**Crystals that contain strontium: calculated density of states near the Fermi level and degree of spin polarisation near the Fermi level**

Below we give the density of states near the Fermi level and degree of spin polarisation near the Fermi level for 6 crystals that contain strontium, as calculated with optB88-vdW in VASP. The crystal structures come from a prior relaxation with PBEsol. Unlike the other columns, the mean atomic mass is not a calculated result. It follows from the formula alone.

| crystal | structure | DOS within 0.2 eV of the Fermi level (states/eV per atom) | mean atomic mass (u) | degree of spin polarisation (%) |
|---|---|---|---|---|
| Sr2RuSnO6 | I4/m | 0.502 | 49.10 | 100 |
| Sr2HfRuO6 | I4/m | 0.277 | 55.08 | 95 |
| Sr2ZrRuO6 | I4/m | 0.270 | 46.35 | 95 |
| SrVBi2 | I4/mmm | 0.545 | 139.13 | 45 |
| SrVSb2 | I4/mmm | 0.664 | 95.52 | 20 |
| SrRuO3 | cubic perovskite | 0.548 | 47.34 | 3 |

The density of states near the Fermi level and the degree of spin polarisation near the Fermi level run in opposite directions: where the density of states near the Fermi level is higher, the degree of spin polarisation near the Fermi level is usually lower. The trend does not hold for Sr2RuSnO6 and Sr2ZrRuO6. Although the density of states near the Fermi level of Sr2RuSnO6 is higher (0.502 states/eV per atom against 0.270 states/eV per atom), its degree of spin polarisation near the Fermi level is higher (100 % against 95 %).

These calculations do not show whether all of these crystals can be made, and some of them exist only on paper.